# Crystals that contain magnesium, calculated elastic constant C44, longitudinal speed of sound and volume per atom

For 11 crystals that contain magnesium, elastic constant C44, longitudinal speed of sound and volume per atom were calculated with MACE-MPA-0 using MACE 0.3.16. The results are tabulated below.

| crystal | structure | C44 (GPa) | longitudinal speed of sound (km/s) | volume per atom (Å³) |
|---|---|---|---|---|
| MgZnAl4O8 | F-43m | 134 | 9.033 | 9.734 |
| MgZnGa4O8 | F-43m | 101 | 6.896 | 10.778 |
| LaMg2Mn | P4/mmm | 42 | 3.795 | 23.479 |
| LiMg2Zn | Heusler | 41 | 4.840 | 18.017 |
| MgBe4Au3 | R3 | 30 | 4.019 | 13.079 |
| MgZnAl4Te8 | F-43m | 28 | 3.755 | 28.750 |
| Na2MgSi2O6 | R-3 | 19 | 6.056 | 12.451 |
| Mg2Cu3O5 | R3m | 15 | 5.784 | 11.938 |
| MgHg3S2O2 | P3m1 | 10 | 3.224 | 20.783 |
| MgAg6P4 | P-6m2 | 8 | 3.566 | 17.704 |
| MgSnAsP | R3m | 8 | 4.131 | 26.965 |

In most cases, the longitudinal speed of sound decreases as the volume per atom increases. One exception is MgSnAsP compared with MgAg6P4: its volume per atom is larger (26.965 Å³ against 17.704 Å³), but its longitudinal speed of sound is higher (4.131 km/s against 3.566 km/s).

The tendency also fails for LiMg2Zn and MgBe4Au3. With volume per atom values of 18.017 Å³ and 13.079 Å³, LiMg2Zn has the larger volume per atom, yet its longitudinal speed of sound, 4.840 km/s, is higher than that of MgBe4Au3, 4.019 km/s. The volume per atom ranges from 9.734 Å³ for MgZnAl4O8 to 28.750 Å³ for MgZnAl4Te8.